## Calculated lattice parameter c, volume per atom and formation energy of crystals of space group Pmc2_1 that contain nitrogen

The 9 crystals of space group Pmc2_1 that contain nitrogen in the table are listed with their lattice parameter c, volume per atom and formation energy. These were obtained from calculations with MACE-MPA-0 in MACE 0.3.16. Unlike the other columns, the mean atomic mass is fixed by the chemical formula.

```
crystal   c (Å)  mean atomic mass (u)  volume per atom (Å³)  formation energy (eV/atom)
AlGaPN   5.7040                  35.4                  15.4                       -0.61
Al2PN    5.6503                  24.7                  14.9                       -0.92
InBPN    5.1343                  42.7                  14.5                       -0.11
GaInN2   5.5169                  53.1                  13.7                       -0.23
InAlN2   5.4282                  42.5                  13.0                       -0.68
GaBPN    5.0662                  31.4                  12.1                       -0.24
AlBPN    4.9195                  20.7                  12.0                       -0.57
Ta2NbN3  5.1399                  82.8                  11.4                       -1.02
GaAl3N4  5.1001                  25.8                  10.9                       -1.23
```

Crystals with a larger lattice parameter c mostly have a larger volume per atom as well. InAlN2 and InBPN run against this tendency. InAlN2 has the larger lattice parameter c, 5.4282 Å against 5.1343 Å, but its volume per atom, 13.0 Å³, is smaller than the 14.5 Å³ of InBPN. Ta2NbN3 and GaBPN deviate too: the larger lattice parameter c belongs to Ta2NbN3 (5.1399 Å, against 5.0662 Å for GaBPN), but so does the smaller volume per atom (11.4 Å³, against 12.1 Å³). The values AlBPN 12.0 Å³, GaBPN 12.1 Å³, InBPN 14.5 Å³ show the volume per atom rising at every step down the group. Averaged over the 5 crystals that contain phosphorus, the volume per atom is 13.8 Å³. Averaged over the others, it is 12.2 Å³. In the table, AlGaPN has the largest volume per atom, at 15.4 Å³, and GaAl3N4 has the smallest volume per atom, at 10.9 Å³.